### Crystals that contain antimony: band gap and mean nearest-neighbour distance

Below are 8 crystals that contain antimony. We calculated their band gap and mean nearest-neighbour distance with LAK, using VASP 6.6.1.

```
crystal             band gap (eV)  mean nearest-neighbour distance (Å)
Ca2AlSb (Amm2)               0.00                               3.0195
Ta2NbSb (Ama2)               0.00                               2.7493
AlGa6Sb7 (Imm2)              0.36                               2.7100
Ca3SbN (Pm-3m)               0.69                               2.6441
Al3GaSb3P (Cm)               0.85                               2.5526
Al2GaSb3 (P3m1)              0.86                               2.7101
SnSb (P4/mmm)                0.00                               3.1371
KSb2 (cubic Laves)           0.00                               3.4880
```

3 crystals in the table contain gallium. Their mean band gap is 0.69 eV. For the others, the mean is 0.14 eV. Crystals with a larger band gap tend to have a smaller mean nearest-neighbour distance. Take Al2GaSb3 and Ca3SbN. The band gap of Al2GaSb3 is larger (0.86 eV vs. 0.69 eV), but its mean nearest-neighbour distance is larger (2.7101 Å vs. 2.6441 Å). This goes against the trend.